### Calculated Poisson's ratio, minimum optical phonon frequency, Debye temperature and volume per atom of crystals that contain titanium

Calculated values of the Poisson's ratio, minimum optical phonon frequency, Debye temperature and volume per atom are reported here for 15 crystals that contain titanium. All calculations were carried out in SevenNet at the SevenNet-0 level.

```
crystal             Poisson's ratio  min. optical phonon at Γ (cm⁻¹)  elastic Debye temperature (K)  volume per atom (Å³)
Hf2TiVO8 (P2/m)                0.33                          -144.85                         516.92                  11.6
HfTiNb2O8 (Pm)                 0.35                            63.33                         479.54                  12.0
TiO2 (P4_2/mnm)                0.30                           -84.83                         715.68                  10.7
TiSiO4 (P-42_1m)               0.27                           157.77                         890.60                   9.3
TiSiC2 (Cm)                    0.36                           112.79                         611.80                  11.7
TiTaW2 (F-43m)                 0.44                            81.64                         190.33                  16.6
HfTi4N5 (Immm)                 0.31                           111.60                         643.94                  10.1
TiTaW2 (P2/m)                  0.42                            62.54                         211.86                  16.6
TiTa7 (P2/m)                   0.47                            36.62                         106.28                  18.2
ZrTiW2Si4 (Pmm2)               0.38                            49.25                         319.97                  15.8
TiNi2Sb (P6_3/mmc)             0.44                            40.04                         199.70                  15.0
HfTiC2 (R3m)                   0.41                           104.55                         290.24                  14.6
ZrTi2TaO8 (Cmm2)               0.32                            82.48                         541.76                  11.8
CaTi2PbO6 (Pmm2)               0.27                            76.29                         363.26                  13.7
TiVGe4 (F222)                  0.33                            77.09                         351.44                  15.5
```

The highest Debye temperature in the table is found for TiSiO4 (890.60 K), the lowest for TiTa7 (106.28 K). Crystals with a larger volume per atom tend to have a lower Debye temperature.

This tendency is not followed by ZrTiW2Si4 and TiNi2Sb. Although ZrTiW2Si4 has the larger volume per atom (15.8 Å³, compared with 15.0 Å³ for TiNi2Sb), its Debye temperature of 319.97 K is higher than the 199.70 K of TiNi2Sb. The 6 crystals that contain oxygen have a mean Debye temperature of 584.63 K. For the others, the mean is 325.06 K.

Imaginary phonon frequencies are reported as negative values in the table below. Any structure for which such a value is found is not stable in the given form.